Lattice parameter a and minimum optical phonon frequency of crystals of space group P3m1: calculated values

In the table, calculated values of the lattice parameter a and minimum optical phonon frequency are given for 14 crystals of space group P3m1. The calculations were performed with SIESTA at the vdW-DF-cx level. Unlike the other quantities, the mean atomic mass follows from the composition alone and was not obtained from the calculations.

```
crystal    mean atomic mass (u)  a (Å)  min. optical phonon at Γ (cm⁻¹)
Ca2PH                        28  4.175                              157
MgCoO2                       29  3.284                              119
YAlO3                        33  3.349                              150
MgZn2O3                      34  3.250                               75
ZnGeN2                       42  3.204                              112
MgZnSeS                      50  4.054                               72
Sr2PH                        52  4.398                              100
Zn2BrN                       56  3.502                               79
AlSiPbH                      66  4.196                              -26
InCuSe2                      84  4.136                               34
Cd2HgSeS2                    95  4.236                               21
MgHgSe2                      96  4.344                               35
CdHgSeS                     106  4.251                               26
Pb2PH                       112  4.019                               41
```

Of all entries, Ca2PH has the highest minimum optical phonon frequency and AlSiPbH the lowest, with 157 cm⁻¹ and -26 cm⁻¹ respectively. The minimum optical phonon frequency and the mean atomic mass are found to change in opposite directions in most cases. Pb2PH goes against this: its minimum optical phonon frequency is higher than that of AlSiPbH (41 cm⁻¹ against -26 cm⁻¹), yet its mean atomic mass is higher (112 u against 66 u). Averaged over the 3 crystals that contain mercury, the minimum optical phonon frequency is 27 cm⁻¹. For the remaining crystals, the average is 83 cm⁻¹. Any negative frequency in the table is to be read as an imaginary frequency. It is taken to show that the structure, in this form, is not stable.